This update covers 14 crystals that contain terbium, with the net spin moment per atom and mean nearest-neighbour distance of each calculated with PBEsol in VASP 6.6.1.

| crystal | net moment per atom (μB) | mean nearest-neighbour distance (Å) |
|---|---|---|
| TbLuFe4 (F-43m) | 0.06 | 2.631 |
| TbLuMn4 (F-43m) | 0.68 | 2.628 |
| TbVO4 (I4_1/amd) | 1.00 | 1.811 |
| TbYZn4 (P6/mmm) | 1.03 | 2.723 |
| TbLuCr4 (F-43m) | 1.14 | 2.674 |
| TbZn2Ga (Heusler) | 1.42 | 2.838 |
| TbZn2Al (Heusler) | 1.43 | 2.840 |
| TbGaAs (P-6m2) | 1.91 | 2.735 |
| TbMgPb (half-Heusler) | 1.93 | 3.005 |
| TbTe2 (P4/nmm) | 1.94 | 3.140 |
| LiTbSi (half-Heusler) | 2.01 | 2.660 |
| LiTbIn (half-Heusler) | 2.07 | 2.862 |
| TbS (rock salt) | 2.80 | 2.736 |
| TbAs (rock salt) | 2.99 | 2.879 |

On the whole, the net spin moment per atom follows the mean nearest-neighbour distance upward, although some crystals may not fit the trend. Compare TbZn2Ga with LiTbSi. The mean nearest-neighbour distance is larger for TbZn2Ga (2.838 Å against 2.660 Å), but the net spin moment per atom of TbZn2Ga is smaller (1.42 μB against 2.01 μB). TbTe2 comes out on top for mean nearest-neighbour distance with 3.140 Å, while TbVO4 sits at the bottom with 1.811 Å. With a mean nearest-neighbour distance of 2.631 Å for TbLuFe4 and 2.660 Å for LiTbSi, the two are close, yet the net spin moment per atom is 0.06 μB for TbLuFe4 and 2.01 μB for LiTbSi.